The table lists the elastic constant C13, bulk modulus and density of 15 crystals that contain manganese, calculated with MACE-MPA-0 in MACE 0.3.16.

| crystal | structure | C13 (GPa) | bulk modulus (GPa) | density (g/cm³) |
|---|---|---|---|---|
| Mn6Zn2SeC | P4/mmm | 31.17 | 96 | 6.4 |
| MnCoSn2 | P6/mmm | 40.02 | 99 | 8.2 |
| MnFeC2O6 | R-3 | 62.71 | 101 | 3.6 |
| Mn3Cu5Ag2 | P4/mmm | 107.83 | 104 | 8.3 |
| Mn2Fe3CoNi4 | P4mm | 120.62 | 131 | 8.3 |
| Mn6Zn2BN | P4/mmm | 80.80 | 138 | 7.0 |
| Mn2Fe3Ni4Pt | P4mm | 143.50 | 145 | 9.5 |
| Mg4MnO5 | R-3m | 65.79 | 147 | 3.8 |
| MnFe2Pd9 | P4/mmm | 131.18 | 160 | 10.4 |
| MnFe7Ni5Pt | P4mm | 135.96 | 174 | 9.4 |
| Mn5Co3NiPt | P4mm | 152.76 | 174 | 9.2 |
| MnFe7Ni5Ir | P4mm | 141.29 | 180 | 9.5 |
| MnCoNi6 | P4/mmm | 147.40 | 194 | 8.6 |
| MnFe2Ni9 | P-3m1 | 116.68 | 205 | 8.6 |
| Mn2Ni3Pt3 | P4mm | 166.70 | 209 | 13.4 |

The density is highest for Mn2Ni3Pt3, with 13.4 g/cm³, and lowest for MnFeC2O6, with 3.6 g/cm³. A higher density tends to go with a higher elastic constant C13, although not in every case. One departure from the trend concerns MnFe2Pd9 and Mn5Co3NiPt. The density is 10.4 g/cm³ for MnFe2Pd9 and 9.2 g/cm³ for Mn5Co3NiPt, while the elastic constant C13 is 131.18 GPa and 152.76 GPa respectively, so the elastic constant C13 of MnFe2Pd9 is lower. Likewise, MnFe7Ni5Pt and MnCoNi6 do not follow the pattern. With 9.4 g/cm³, MnFe7Ni5Pt has the higher density of the two, compared with 8.6 g/cm³ for MnCoNi6, yet the elastic constant C13 of MnFe7Ni5Pt (135.96 GPa) is lower than that of MnCoNi6 (147.40 GPa).